The shear modulus, Debye temperature and density of crystals of four elements from calculations

Below, the table shows the shear modulus, Debye temperature and density of 16 crystals of four elements, as we calculate them with PET-OMAD-S in UPET.

```
crystal       structure  shear modulus (GPa)  elastic Debye temperature (K)  density (g/cm³)
AlGa2InS6            R3                32.02                          347.5             4.20
CsSnI2Cl         P4/mmm                 8.50                          134.5             4.34
TlBiTeSe           C2/m                17.18                          152.1             8.32
Hf3Ti2SiC6         P31m                71.88                          431.8             7.73
TaW2CN2            Amm2               188.92                          527.1            15.68
TiMoSiGe           P3m1                66.97                          425.1             6.69
Hf4Ni4Ge3Sn       P-43m                73.90                          341.9            10.61
YGaIn2N4         I4/mmm               104.20                          534.3             7.45
Ca2ZnWO6          Fm-3m                50.51                          428.2             5.90
ZrTiNi2Sn2        P-4m2                69.27                          380.6             7.68
ZrNb2MoN4         P-6m2               148.79                          635.0             8.44
Al3Ga2In2Sb7      I-4m2                24.44                          233.0             5.08
Ti2WSi2Ge4           C2               104.36                          489.4             7.88
TiWCN               R3m               167.64                          606.6            10.84
YSc2AlN4           P2/m               127.64                          757.6             4.78
SnPbPCl            P2/m                19.24                          197.3             6.24
```

Most crystals follow one pattern here: the higher the Debye temperature, the higher the shear modulus. Compared with Hf4Ni4Ge3Sn, Ca2ZnWO6 goes against the trend. It has a higher Debye temperature, 428.2 K instead of 341.9 K, and still its shear modulus of 50.51 GPa is lower than the 73.90 GPa of Hf4Ni4Ge3Sn.

We find a further exception in YSc2AlN4 and TaW2CN2. Although YSc2AlN4 has the higher Debye temperature (757.6 K for YSc2AlN4, 527.1 K for TaW2CN2), its shear modulus of 127.64 GPa is lower than the 188.92 GPa of TaW2CN2. Taking the 5 crystals that contain nitrogen as one group, we obtain a mean Debye temperature of 612.1 K. The other crystals give 323.8 K. YSc2AlN4 has the highest Debye temperature in the table (757.6 K), and CsSnI2Cl has the lowest Debye temperature (134.5 K). With a Debye temperature of 527.1 K for TaW2CN2 and 534.3 K for YGaIn2N4, the two crystals are almost equal in this respect, yet the shear modulus is 188.92 GPa for TaW2CN2 and 104.20 GPa for YGaIn2N4.